### Summary of minimum optical phonon frequency and band gap for crystals of space group I4/mmm

Below are the minimum optical phonon frequency and band gap of 6 crystals of space group I4/mmm. All values were calculated with GFN1-xTB in tblite.

```
crystal,min. optical phonon at Γ (cm⁻¹),band gap (eV)
Ag5I4F,-74,0.94
Ag5Cl4F,-51,1.50
Ag5Br4F,-48,1.28
Cu3AuCl4,22,0.00
Ge,59,0.00
C,758,5.81
```

For Ag5Cl4F 1.50 eV, Ag5Br4F 1.28 eV, Ag5I4F 0.94 eV, the band gap went down with each step down the group. The minimum optical phonon frequency and the band gap did not appear to be related in any clear way here.

Where the table showed a negative phonon frequency, this stood for an imaginary frequency, and the structure was therefore not stable in this form.